Formation energy and volume per atom for a set of crystals of space group Pmmn

Calculations with PET-MAD-S 1.6 in UPET provided the formation energy and volume per atom of 12 crystals of space group Pmmn, which are summarized in the table below.

| crystal | formation energy (eV/atom) | volume per atom (Å³) |
|---|---|---|
| Li2BrF | −2.337 | 14.51 |
| Na2BrF | −2.322 | 19.29 |
| ScAlN2 | −1.782 | 9.80 |
| Sc4AlInN6 | −1.649 | 11.09 |
| ScGaN2 | −1.198 | 10.38 |
| BaLi2Si | −0.346 | 24.50 |
| K3AuGe4 | −0.314 | 30.38 |
| OsB2 | −0.256 | 9.21 |
| InAu3 | −0.129 | 18.66 |
| Au3Pd | −0.057 | 17.13 |
| AgAu3 | −0.010 | 17.78 |
| TiW | 0.236 | 16.44 |

For these crystals, knowing the formation energy says little about the volume per atom. The mean volume per atom is 18.66 Å³ for the crystals outside the group of 3 that contain nitrogen, and 10.42 Å³ within that group. The largest volume per atom in the table belongs to K3AuGe4, at 30.38 Å³, and the smallest to OsB2, at 9.21 Å³.